### Table of formation energy and lattice parameter b for crystals of space group P2/m that contain selenium

Using UPET at the PET-OMAD-S level, we calculated the formation energy and lattice parameter b of 7 crystals of space group P2/m that contain selenium. The results are tabulated below.

```
crystal       formation energy (eV/atom)   b (Å)
Sn6Te5Se                           -0.32  4.4042
Pb3TeSe2                           -0.46  4.3974
Sn3TeSe2                           -0.38  4.2926
Li2YSbTe2Se2                       -0.98  4.1604
Ge3TeSe2                           -0.17  4.0164
Ge8Se5S3                           -0.25  3.8726
Li2ScTaSe4                         -1.23  3.6212
```

The formation energy ranges from -1.23 eV/atom for Li2ScTaSe4 to -0.17 eV/atom for Ge3TeSe2. In this table, the lattice parameter b and the formation energy show no clear relationship. In the series Ge3TeSe2 -0.17 eV/atom, Sn3TeSe2 -0.38 eV/atom, Pb3TeSe2 -0.46 eV/atom, where only one element changes down a group, the formation energy falls at every step.